Crystals of three elements, band gap, effective hole mass and effective electron mass

The table below gives band gap, effective hole mass and effective electron mass for 16 crystals of three elements, all calculated with mBJ using VASP 6.6.1. Before these calculations, the structures had been relaxed with PBE.

```
crystal	band gap (eV)	hole mass (mₑ)	electron mass (mₑ)
Ga5As4P (I-4)	1.5	0.2	0.089
ZnHgSe2 (P3m1)	0.9	0.3	0.108
AlGaS3 (R3c)	2.4	0.7	0.266
SiTeS (I2_12_12_1)	1.6	0.9	0.553
YGaO3 (C2/m)	4.9	3.0	0.508
Al2AsP (R3m)	2.1	0.3	0.366
Mg2Zn3O5 (R3m)	3.1	1.4	0.388
ZnHgS2 (P3m1)	1.6	0.5	0.200
TaSbO5 (Cmmm)	2.1	2.8	0.295
YInN2 (R-3m)	2.5	0.7	0.244
TaNbS5 (Cm)	0.8	1.1	0.711
Al4SbAs3 (Amm2)	1.4	0.3	0.177
CsBiO2 (R-3m)	1.6	2.0	0.410
Al5GaN6 (P31m)	4.8	0.8	0.324
Sr4Sb2O (I4/mmm)	1.5	0.4	0.289
LiGaO2 (Pna2_1)	5.3	1.7	0.510
```

As a rule, the larger the effective hole mass, the larger the effective electron mass, although the trend is not strict. TaSbO5 does not fit the trend. Compared with SiTeS, its effective hole mass is larger (2.8 mₑ against 0.9 mₑ), while its effective electron mass is smaller (0.295 mₑ against 0.553 mₑ). Effective electron mass ranges from 0.089 mₑ for Ga5As4P up to 0.711 mₑ for TaNbS5. Averaged over the 3 crystals that contain arsenic, the effective electron mass is 0.211 mₑ, against 0.370 mₑ for the rest.